Calculated formation energy, volume per atom and density of crystals of space group Pmmn

For each of the 9 crystals of space group Pmmn below, the formation energy, volume per atom and density were calculated with PBE+D3(BJ), using the unnamed plane-wave code.

```
crystal  formation energy (eV/atom)  volume per atom (Å³)  density (g/cm³)
V2O5                        −2.2464                 12.93             3.34
LiV2O5                      −2.3230                 11.66             3.36
VBrO                        −1.6768                 17.70             4.59
LiNb2O5                     −2.4838                 12.28             4.61
ReMoS4                      −0.7240                 17.04             6.67
NbMoSe4                     −0.7572                 20.28             6.89
LaTe2                       −1.4432                 30.87             7.07
LiTa2O5                     −2.5870                 12.20             7.63
WMoSe4                      −0.6219                 19.80             8.33
```

LaTe2 has the largest volume per atom in the table, at 30.87 Å³, while LiV2O5 has the smallest, at 11.66 Å³. There is a broad tendency for the formation energy and the volume per atom to rise together, with some exceptions. ReMoS4 does not follow this pattern: its formation energy is higher than that of LaTe2 (−0.7240 eV/atom against −1.4432 eV/atom), yet its volume per atom is smaller (17.04 Å³ against 30.87 Å³).